For 9 crystals of space group P3m1, the table gives the Poisson's ratio and elastic constant C12 as calculated with PBEsol+D3 in SIESTA.

```
crystal  Poisson's ratio  C12 (GPa)
CdHgSeS           0.4088         68
Mg4TeS3           0.3760         45
CdZnS2            0.3627         62
ZnCdTe2           0.3573         42
Zn4TeS3           0.3488         60
MgGeN2            0.2873         94
Al2SbAs           0.2802         44
GaAlSb2           0.2703         37
GaAlN2            0.2633        138
```

No tendency connects the elastic constant C12 with the Poisson's ratio among these crystals.